# Band gap, ionisation energy and electron affinity of films with (11-20) faces that contain carbon

This table summarizes calculated values of band gap, ionisation energy and electron affinity for 9 films with (11-20) faces that contain carbon. Each value comes from PBE, as implemented in CP2K 2026.2. All calculations start from crystal structures that were first relaxed with PBEsol.

| crystal | crystal structure | film | band gap (eV) | ionisation energy (eV) | electron affinity (eV) |
|---|---|---|---|---|---|
| ZrSiC2(11-20) | P6_3mc | 8.4 Å | 0.27 | 3.284 | 3.0 |
| NbSiC2(11-20) | P6_3mc | 6.4 Å | 0.51 | 4.126 | 3.6 |
| TaSi3C4(11-20) | P3m1 | 6.3 Å | 0.52 | 4.529 | 4.0 |
| SnGeSiC(11-20) | P3m1 | 3.7 Å | 0.73 | 4.739 | 4.0 |
| Y2SeC(11-20) | – | 7 Å, Se at the surface | 0.78 | 3.307 | 2.5 |
| Y4SeC2S(11-20) | – | 7 Å, S at the surface | 0.79 | 3.152 | 2.4 |
| Ga4C3(11-20) | R-3m | 6.7 Å | 0.84 | 4.077 | 3.2 |
| TiSiC2(11-20) | P6_3mc | 6.4 Å | 0.84 | 4.486 | 3.6 |
| HfSiC2(11-20) | P3m1 | 6.6 Å | 1.17 | 4.003 | 2.8 |

A larger electron affinity generally goes along with a higher ionisation energy in this set. Among the departures from this tendency is ZrSiC2(11-20). Its electron affinity of 3.0 eV exceeds the 2.5 eV of Y2SeC(11-20), whereas its ionisation energy (3.284 eV) is lower than the 3.307 eV found for Y2SeC(11-20).